This table collects 7 crystals that contain fluorine together with their effective electron mass, minimum direct gap and mean nearest-neighbour distance. The values come from calculations with r2SCAN, run in VASP.

| crystal | structure | electron mass (mₑ) | minimum direct gap (eV) | mean nearest-neighbour distance (Å) |
|---|---|---|---|---|
| RbNaBeF4 | P6_3 | 0.62 | 7.11 | 1.8276 |
| NaSbF6 | R-3 | 0.89 | 6.16 | 1.9410 |
| ScOF | P2_1/c | 2.59 | 5.15 | 2.0938 |
| ScCuF4 | R-3m | 0.60 | 1.14 | 2.1277 |
| Cd2HgF6 | P-3m1 | 0.42 | 2.49 | 2.3382 |
| RbNaF2 | P4/mmm | 0.55 | 5.73 | 2.6407 |
| InF | rock salt | 0.19 | 1.11 | 2.7400 |

There is a tendency here: a larger effective electron mass usually goes along with a smaller mean nearest-neighbour distance. ScOF and RbNaBeF4 go against this. With 2.59 mₑ, ScOF has the larger effective electron mass (for RbNaBeF4 it is 0.62 mₑ), but the mean nearest-neighbour distance of ScOF, 2.0938 Å, is larger than that of RbNaBeF4, 1.8276 Å.